### Calculated band gap and volume per atom for crystals of space group R-3

Using GPAW at the PBE level, we calculated the band gap and volume per atom of 11 crystals of space group R-3. The values are listed below.

| crystal | band gap (eV) | volume per atom (Å³) |
|---|---|---|
| Cr2Se3 | 0.0 | 20.5 |
| AlGaSe3 | 0.0 | 21.7 |
| ScNbSe3 | 0.0 | 22.5 |
| PdPt3Bi8 | 0.0 | 26.5 |
| InCuC2O6 | 0.3 | 10.9 |
| MgSnO3 | 2.7 | 11.7 |
| CaSnBi2O6 | 2.8 | 15.6 |
| RbBiF6 | 3.0 | 18.8 |
| C | 3.4 | 5.6 |
| MgTiO3 | 3.6 | 10.5 |
| KAsF6 | 4.8 | 15.5 |

If the crystals are compared in pairs, the one with the larger volume per atom usually has the smaller band gap. Compare RbBiF6 with InCuC2O6: RbBiF6 has the larger volume per atom (18.8 Å³ against 10.9 Å³) but the larger band gap (3.0 eV against 0.3 eV). A further exception is KAsF6 compared with C: KAsF6 has the larger volume per atom (15.5 Å³ against 5.6 Å³), yet its band gap is larger (4.8 eV against 3.4 eV). Of the crystals in the table, 3 contain selenium. Their mean band gap is 0.0 eV, whereas that of the rest is 2.6 eV.